For 14 films that contain hafnium, the density of states near the Fermi level and surface energy given below were obtained from PBEsol calculations carried out in VASP 6.6.1.

| crystal | crystal structure | film | DOS within 0.2 eV of the Fermi level (states/eV per atom) | surface energy (J/m²) |
|---|---|---|---|---|
| CaHfZnIr(110) | F-43m | 9.4 Å | 0.9 | 0.91 |
| HfSn(11-20) | R-3m | 6.4 Å | 1.2 | 1.36 |
| ZrHfCN(110) | P4/mmm | 9.2 Å | 0.2 | 1.64 |
| HfTiSiGe(010) | P2_1/m | 7.4 Å | 0.7 | 1.91 |
| ZrHfC2(010) | Pmmn | 7.0 Å | 0.2 | 1.92 |
| HfCuGe(001) | I4/mmm | 20.0 Å | 0.4 | 1.95 |
| HfTi3(100) | Imm2 | 4.5 Å | 1.8 | 2.00 |
| Hf4ZnSn(010) | C2/m | 5.4 Å | 1.0 | 2.01 |
| HfNi4W(100) | C2/m | 15.6 Å | 0.6 | 2.60 |
| ZrHfSi2(010) | P2_1/c | 13.8 Å | 0.5 | 2.64 |
| HfWN2(11-20) | P-6m2 | 7.3 Å | 0.6 | 2.68 |
| HfBe2(11-20) | P6/mmm | 7.5 Å | 1.0 | 2.77 |
| ZrHf2CN(11-20) | R3m | 6.5 Å | 0.8 | 2.79 |
| HfTi3N4(010) | C2/m | 4.6 Å | 0.6 | 3.14 |

Neither a rising nor a falling trend of the surface energy with the density of states near the Fermi level can be identified in these data. Averaged over the 4 crystals that contain nitrogen, the surface energy is 2.56 J/m². For the remaining crystals the mean is 2.01 J/m². The surface energy ranges from 0.91 J/m² for CaHfZnIr(110) to 3.14 J/m² for HfTi3N4(010).